# Mean nearest-neighbour distance and Fermi velocity of crystals of two elements

VASP was used with vdW-DF-cx to calculate mean nearest-neighbour distance and Fermi velocity. The calculations cover 9 crystals of two elements. The table below gives the results. The mean atomic mass is fixed by the composition. The calculations play no part in it.

```
crystal           mean nearest-neighbour distance (Å)  mean atomic mass (u)  mean Fermi velocity (×10⁵ m/s)
NbC (rock salt)                                2.2416                    52                             7.9
TiCu (CsCl type)                               2.6400                    56                             2.9
NiCu (P4/mmm)                                  2.4730                    61                             2.9
MoP (WC type)                                  2.4460                    63                             6.2
MoP (rock salt)                                2.4585                    63                             3.8
CaY (CsCl type)                                3.5398                    64                             2.4
NbRu (CsCl type)                               2.7292                    97                             3.2
NbTe2 (R3m)                                    2.7955                   116                             2.5
AuPd (R-3m)                                    2.8126                   152                             4.8
```

Of all crystals in the table, NbC has the highest Fermi velocity, with 7.9 ×10⁵ m/s. CaY has the lowest, with 2.4 ×10⁵ m/s. In this table, a larger mean nearest-neighbour distance tends to go with a lower Fermi velocity. The tendency has exceptions.

AuPd and NiCu are an example of an exception. Although the mean nearest-neighbour distance of AuPd is larger, at 2.8126 Å against 2.4730 Å, its Fermi velocity is higher, at 4.8 ×10⁵ m/s against 2.9 ×10⁵ m/s. The mean nearest-neighbour distance is almost equal for MoP (WC type) (2.4460 Å) and MoP (rock salt) (2.4585 Å). The Fermi velocity, however, is 6.2 ×10⁵ m/s for the first and 3.8 ×10⁵ m/s for the second.